Using r2SCAN as implemented in the unnamed code, the density of states near the Fermi level and outward shift of the neighbours of 9 point defects in crystals that contain strontium were calculated. The results are shown below.

| crystal | crystal structure | defect | DOS within 0.4 eV of the Fermi level (states/eV per atom) | mean outward shift of neighbours (Å) |
|---|---|---|---|---|
| BaSr3 | Fm-3m | Ba-on-Sr antisite (next to 4 Ba and 4 Sr), cell of 32 atoms | 1.4 | 0.02 |
| SrGa2NiPt | P4/nmm | Ni vacancy, cell of 29 atoms | 0.5 | -0.07 |
| SrZrNi4P4 | C2/m | Ni-on-P antisite (site 1 of 2), cell of 30 atoms | 0.4 | 0.09 |
| SrGa2Au2 | P4/nmm | Au vacancy (4-fold site), cell of 29 atoms | 0.4 | -0.05 |
| Sr3NbAl2O9 | P-3m1 | Sr-on-Al antisite, cell of 45 atoms | 0.4 | 0.26 |
| SrAu5 | P6/mmm | Au vacancy (8-fold site), cell of 53 atoms | 0.3 | -0.08 |
| SrCaCu2P2 | P-3m1 | Ca vacancy, cell of 23 atoms | 0.2 | -0.03 |
| Sr4AlMoO8 | Cmmm | O vacancy (next to 1 Mo), cell of 27 atoms | 0.2 | -0.04 |
| CsSrGa4H4 | P2/m | H vacancy (site 2 of 2), cell of 39 atoms | 0.2 | 0.11 |

No clear connection between the outward shift of the neighbours and the density of states near the Fermi level can be seen among these crystals. Of all entries, the Au vacancy in SrAu5 has the smallest outward shift of the neighbours at -0.08 Å, and the Sr-on-Al antisite in Sr3NbAl2O9 the largest at 0.26 Å.